## Computed density of states near the Fermi level and degree of spin polarisation near the Fermi level of crystals that contain tellurium

We calculated density of states near the Fermi level and degree of spin polarisation near the Fermi level for 6 crystals that contain tellurium. The runs used revTPSS in VASP 6.6.1. Results are in the table. The crystal structures were relaxed beforehand with PBE. Mean atomic mass comes from the chemical formula, not from the calculations.

| crystal | mean atomic mass (u) | DOS within 0.2 eV of the Fermi level (states/eV per atom) | degree of spin polarisation (%) |
|---|---|---|---|
| FeTe (NiAs type) | 92 | 1.0 | 35.6 |
| CoPb2TeO6 (Fm-3m) | 70 | 0.7 | 97.7 |
| CoGe2TeO6 (Fm-3m) | 43 | 0.6 | 97.7 |
| MnTe (NiAs type) | 91 | 0.6 | 12.8 |
| Cd2CoTeO6 (Fm-3m) | 51 | 0.6 | 92.4 |
| Mn2TeS (R3m) | 67 | 0.4 | 45.6 |

Grouped by whether they contain oxygen: mean degree of spin polarisation near the Fermi level is 95.9 % for the 3 that do and 31.3 % for those that do not. Crystals with a higher mean atomic mass mostly have a lower degree of spin polarisation near the Fermi level. An exception: CoPb2TeO6 has a higher mean atomic mass than Cd2CoTeO6 (70 u, 51 u), but a higher degree of spin polarisation near the Fermi level (97.7 %, 92.4 %).